# Table of density, bulk modulus, elastic constant C44 and elastic constant C33: crystals of space group I-4m2

For this sheet I ran LDA calculations in CP2K on 9 crystals of space group I-4m2. The table gives the resulting density, bulk modulus, elastic constant C44 and elastic constant C33.

\begin{tabular}{lrrrr}
\hline
crystal & density (g/cm³) & bulk modulus (GPa) & C44 (GPa) & C33 (GPa) \\
\hline
In2CuBiSe2 & 6.6 & 55 & 21.56 & 65 \\
Mg3SeS2 & 2.5 & 55 & 30.08 & 68 \\
Al2InSbP2 & 4.0 & 70 & 48.20 & 104 \\
Ge4Sn & 5.7 & 64 & 54.25 & 109 \\
Si5Sn & 3.3 & 85 & 66.49 & 141 \\
Sc2AlN3 & 3.5 & 169 & 71.82 & 216 \\
AlGa2N3 & 5.3 & 200 & 164.78 & 285 \\
Si2PbC3 & 6.9 & 187 & 172.86 & 305 \\
Si2SnC3 & 5.0 & 198 & 195.61 & 332 \\
\hline
\end{tabular}

I looked for a connection between the elastic constant C33 and the density but see none that is clear.